### A table of band gap, formation energy and mean nearest-neighbour distance for crystals of space group Aem2

Every value in the table below is a calculated one: GPAW 26.7.0 was used with PBE to obtain the band gap, formation energy and mean nearest-neighbour distance of 6 crystals of space group Aem2.

| crystal | band gap (eV) | formation energy (eV/atom) | mean nearest-neighbour distance (Å) |
|---|---|---|---|
| In2CuAgSe4 | 0.000 | -0.4036 | 2.504 |
| GaCuSeS | 0.000 | -0.4968 | 2.342 |
| AlGa | 0.000 | 0.0762 | 2.547 |
| AlGaAg2S4 | 0.356 | -0.5803 | 2.325 |
| ZnGa2S4 | 1.850 | -0.7257 | 2.310 |
| ScAl2InN4 | 2.238 | -0.9939 | 1.967 |

Sorted by formation energy, the crystals appear in exactly the order they take when sorted by mean nearest-neighbour distance. There is no exception here. At one end of the range is AlGa, whose mean nearest-neighbour distance is largest in the table at 2.547 Å, and at the other end is ScAl2InN4, whose mean nearest-neighbour distance is smallest, at 1.967 Å. Not every crystal in this list is necessarily one that can be made. Calculations of this kind cannot settle that question, and some of the crystals exist only on paper.